## Computed change in volume per atom and distance to the site's neighbours for lanthanum-doped crystals

Below are 19 lanthanum-doped crystals. The columns give their change in volume per atom and distance to the site's neighbours. These values come from PBEsol calculations in Quantum ESPRESSO.

| crystal | crystal structure | defect | change in volume (%) | mean distance to neighbours (Å) |
|---|---|---|---|---|
| Ba2H3NO6 | P-62m | La-doped, cell of 24 atoms | -7.01 | 2.707 |
| BaCu2S2 | I4/mmm | La-doped, cell of 25 atoms | -2.59 | 3.123 |
| Ba2SiTe4 | P2_1/m | La-doped, cell of 28 atoms | -2.35 | 3.334 |
| Ba3SrNb2O9 | P-3m1 | La-doped, cell of 30 atoms | -1.20 | 2.840 |
| SrCd2As2 | P-3m1 | La-doped, +1.2% biaxial strain in the (0001) plane, cell of 30 atoms | -0.92 | 3.099 |
| CaLi2 | cubic Laves | La-doped, cell of 24 atoms | -0.91 | 3.613 |
| BaAlBO3F2 | P-62c | La-doped, cell of 48 atoms | -0.85 | 2.807 |
| CdO | wurtzite | La-doped, cell of 36 atoms | 0.81 | 2.297 |
| BaSnO3 | cubic perovskite | La-doped, cell of 40 atoms | 0.92 | 2.813 |
| Na3CaYSe4 | P-43m | La-doped, cell of 36 atoms | 1.41 | 2.913 |
| SrF2 | I4/mmm | La-doped, −2.25% biaxial strain in the (001) plane, cell of 24 atoms | 1.42 | 2.457 |
| YTaO4 | P2_1 | La-doped, cell of 24 atoms | 1.63 | 2.417 |
| CaHF | half-Heusler | La-doped, cell of 24 atoms | 3.15 | 2.414 |
| MgCd3O4 | Amm2 | La-doped, cell of 32 atoms | 3.39 | 2.284 |
| Mg2ZrO4 | Imma | La-doped, cell of 28 atoms | 3.74 | 2.308 |
| ZrHfO4 | Cmmm | La-doped, cell of 24 atoms | 4.36 | 2.326 |
| ZrVF6 | Fm-3m | La-doped, cell of 32 atoms | 4.45 | 2.243 |
| MgZnO2 | Cm | La-doped, cell of 24 atoms | 6.64 | 2.256 |
| HfO2 | P4_2/nmc | La-doped, cell of 24 atoms | 7.33 | 2.415 |

Of all crystals here, La-doped HfO2 has the largest change in volume per atom. Its value is 7.33 %. The smallest change in volume per atom is that of La-doped Ba2H3NO6, at -7.01 %. The change in volume per atom mostly falls as the distance to the site's neighbours grows. A few crystals may break this pattern. An exception: La-doped CaLi2 has a distance to the site's neighbours of 3.613 Å, above the 2.707 Å of La-doped Ba2H3NO6. Its change in volume per atom, -0.91 %, is larger than the -7.01 % of La-doped Ba2H3NO6. A similar distance to the site's neighbours does not mean a similar change in volume per atom. La-doped CdO and La-doped MgZnO2 show this. Their distances to the site's neighbours are 2.297 Å and 2.256 Å, their changes in volume per atom 0.81 % and 6.64 %.